### Computed volume per atom and formation energy for selected crystals of space group C222 that contain copper

We calculated the volume per atom and formation energy for 10 crystals of space group C222 that contain copper with PBEsol in VASP. The results are given in the table. We obtained the mean atomic mass from the formula of each crystal, not from the calculations.

```
crystal,volume per atom (Å³),formation energy (eV/atom),mean atomic mass (u)
Al4Cu2W3,14.39,0.26,87.4
Mg3Cu5,13.88,-0.01,48.8
Nb3Al4Co3Cu2,13.90,-0.02,57.5
TiAl8Cu3,15.51,-0.07,37.9
CoCuSn8,22.45,-0.07,107.2
Mg3Cu2Ag3,15.94,-0.10,65.5
Mg3CuAg4,16.62,-0.15,71.0
CuPdSn8,23.42,-0.16,112.0
Ti3Al4Co3Cu2,13.16,-0.17,46.3
Al8Cu3Pt,14.91,-0.32,50.1
```

Crystals with a larger volume per atom mostly had a higher mean atomic mass as well, though the tendency was not strict. One exception was TiAl8Cu3. Its volume per atom of 15.51 Å³ was larger than the 13.90 Å³ of Nb3Al4Co3Cu2, but its mean atomic mass of 37.9 u was lower than the 57.5 u of Nb3Al4Co3Cu2. We also recorded an exception for Mg3Cu2Ag3 against Al4Cu2W3. With volume per atom values of 15.94 Å³ and 14.39 Å³, Mg3Cu2Ag3 was the one with the larger volume per atom, but its mean atomic mass (65.5 u) was lower than that of Al4Cu2W3 (87.4 u). Averaged over the 5 crystals that contain aluminium, the volume per atom was 14.37 Å³. The remaining crystals averaged 18.46 Å³.